# Calculated distance to the site's neighbours and change in volume per atom for point defects in crystals that contain titanium

The following table holds calculated values of the distance to the site's neighbours and change in volume per atom for 10 point defects in crystals that contain titanium. The calculations were done with SevenNet-l3i5 in SevenNet.

| crystal | crystal structure | defect | mean distance to neighbours (Å) | change in volume (%) |
|---|---|---|---|---|
| ZrTiAl2Sb2 | F222 | 12.5% As | 3.15 | -1.562 |
| HfTi3O8 | Cmmm | V-doped, cell of 24 atoms | 1.97 | -0.522 |
| TiSn3SeS7 | Cm | In-doped, cell of 24 atoms | 2.65 | -0.160 |
| Ti4NbAl2C3 | R3m | B-doped, cell of 40 atoms | 2.22 | 0.385 |
| Ba2TiTaO6 | P4/mmm | F-doped, cell of 30 atoms | 2.24 | 0.878 |
| BaSrTi2O6 | Pmm2 | 16.7% F | 2.04 | 0.949 |
| Ti3NbO8 | Cmmm | 12.5% N | 1.97 | 1.378 |
| SrTiO3 | cubic perovskite | Ta-doped, cell of 35 atoms | 1.99 | 1.516 |
| Hf2TiN3 | I4/mmm | Sn-doped, cell of 30 atoms | 2.37 | 1.873 |
| Zr2HfTi2N5 | R3m | 20% S | 2.58 | 9.380 |

No clear tendency is found when the distance to the site's neighbours is compared with the change in volume per atom in this set. Averaged over the 5 crystals that contain oxygen, the distance to the site's neighbours comes to 2.04 Å. The other crystals give a mean of 2.59 Å.